Calculated volumes per atom of crystals of four elements

Here we collect the volumes per atom of 16 crystals of four elements. The values come from calculations with PBE+U, run in VASP. The formula alone gives the mean atomic mass. No calculation is needed for it.

| crystal | structure | mean atomic mass (u) | volume per atom (Å³) |
|---|---|---|---|
| Cs3CoCuO4 | Cmcm | 65 | 21.3 |
| BaPr2Mn3O9 | C2/m | 49 | 12.3 |
| Rb4MnNi2O6 | C2/m | 47 | 19.8 |
| Sr3Fe2WO9 | P6_3/mmc | 47 | 13.1 |
| Al7CoBi4O18 | P2 | 46 | 12.3 |
| Sr4LaMn5O13 | Pm | 42 | 13.1 |
| SrCrInF6 | P-31c | 41 | 17.2 |
| Rb3VMn2O8 | P-3m1 | 39 | 16.2 |
| Sr5V3Ni2O15 | P-3m1 | 38 | 12.3 |
| BaCa4V5O15 | P1 | 32 | 11.9 |
| CrAgSi2O6 | C2/c | 31 | 11.4 |
| V2CoO3F6 | C2 | 27 | 13.5 |
| NaScCrO4 | P2_1 | 26 | 11.1 |
| Li3MnFe2O6 | C2/m | 24 | 9.4 |
| Li5CrGe2O8 | C2 | 22 | 11.6 |
| Li3CrAl2O6 | P2_1/c | 19 | 10.5 |

There is a trend between the mean atomic mass and the volume per atom. Crystals with a higher mean atomic mass mostly show a larger volume per atom. BaPr2Mn3O9 and SrCrInF6 break the pattern. The mean atomic mass is 49 u for BaPr2Mn3O9 and 41 u for SrCrInF6. The volume per atom is 12.3 Å³ for BaPr2Mn3O9 and 17.2 Å³ for SrCrInF6, so that of BaPr2Mn3O9 is smaller. Al7CoBi4O18 and V2CoO3F6 also break the trend. Al7CoBi4O18 has the higher mean atomic mass, 46 u compared with 27 u. But its volume per atom, 12.3 Å³, is smaller than the 13.5 Å³ of V2CoO3F6. The smallest volume per atom belongs to Li3MnFe2O6 (9.4 Å³). The largest belongs to Cs3CoCuO4 (21.3 Å³).